# Data set of films with (11-20) faces with mean nearest-neighbour distance and surface energy

The data set covers 14 films with (11-20) faces. For each of them it gives the mean nearest-neighbour distance and surface energy, calculated with PET-MAD-S 1.6 using UPET.

| crystal | crystal structure | film | mean nearest-neighbour distance (Å) | surface energy (J/m²) |
|---|---|---|---|---|
| Al3GaO6(11-20) | R-3 | 4.9 Å | 1.7770 | 1.629 |
| Nb3VC2N2(11-20) | P-6m2 | 7.3 Å | 2.0512 | 1.984 |
| Al2Ga2InSb5(11-20) | R3m | 4.4 Å | 2.6343 | 0.481 |
| Li2AlCuAs2(11-20) | R3m | 4.1 Å | 2.4565 | 0.561 |
| AgAu(11-20) | R-3m | 8.6 Å | 2.8273 | 1.096 |
| AlGaPN(11-20) | R3m | 5.2 Å | 1.9139 | 0.801 |
| Sc3InN4(11-20) | R-3m | 8.1 Å | 2.1439 | 2.720 |
| Ga2In2As3P(11-20) | R3m | 10.2 Å | 2.4655 | 0.556 |
| Sb(11-20) | R-3m | 8.7 Å | 2.8778 | 0.417 |
| Zr2Hf2N3(11-20) | R3m | 8.0 Å | 2.1544 | 2.397 |
| Al4InAs3P2(11-20) | R3m | 4.0 Å | 2.3592 | 0.638 |
| ZrTiN2(11-20) | P-6m2 | 4.6 Å | 2.0129 | 2.678 |
| Mg3ZnSe4(11-20) | R-3m | 7.6 Å | 2.5049 | 0.627 |
| HfTaN2(11-20) | P-6m2 | 7.5 Å | 2.1265 | 2.782 |

Crystals with a higher surface energy mostly have a smaller mean nearest-neighbour distance, though not every pair follows this. Not every pair follows this. AgAu(11-20) has a higher surface energy than Li2AlCuAs2(11-20), 1.096 J/m² against 0.561 J/m², yet its mean nearest-neighbour distance is larger: 2.8273 Å against 2.4565 Å.